Here we have calculated the densities for 10 crystals of space group P4/mmm that contain oxygen, using PBEsol as the method and GPAW as the program, and collected the results in a table. One column needs no calculation at all: the mean atomic mass comes straight from the formula of each crystal.

```
crystal    density (g/cm³)  mean atomic mass (u)
TiPb3O6                9.4                    77
Ba2TaRuO6              8.2                    65
CsZr2BiO6              7.2                    62
SrZrCo2O6              6.5                    39
SrCdO2                 6.5                    58
Ca2TaSnO6              6.0                    48
ZrTiSn2O6              6.0                    47
In3ClO4                6.0                    55
Sr2VNiO6               5.8                    38
SrMgO2                 4.3                    36
```

- If we sort the table by density, TiPb3O6 comes out on top with 9.4 g/cm³, and SrMgO2 sits at the bottom with 4.3 g/cm³.
- There is a clear trend between the density and the mean atomic mass. On the whole, the crystals with a higher density also show a higher mean atomic mass.
- We should not expect the rule to hold for every pair. For SrZrCo2O6 and In3ClO4, the density values are 6.5 g/cm³ and 6.0 g/cm³, so SrZrCo2O6 has the higher one, but the mean atomic mass values are 39 u and 55 u, and the mean atomic mass of SrZrCo2O6 is lower.
- Comparing In3ClO4 and SrZrCo2O6, we find that In3ClO4 has the heavier atoms but still the lower density. Density is the mean atomic mass divided by the volume per atom, and the volume per atom of In3ClO4 is 15.3 Å³, compared with 10.0 Å³ for SrZrCo2O6. That difference in volume explains the result.
- Averaged over the 4 crystals that contain strontium, the density is 5.8 g/cm³. For all the other crystals, the average is 7.1 g/cm³.

Keep in mind that this kind of calculation does not show whether all of these crystals can be made. Some of them are known only from theory.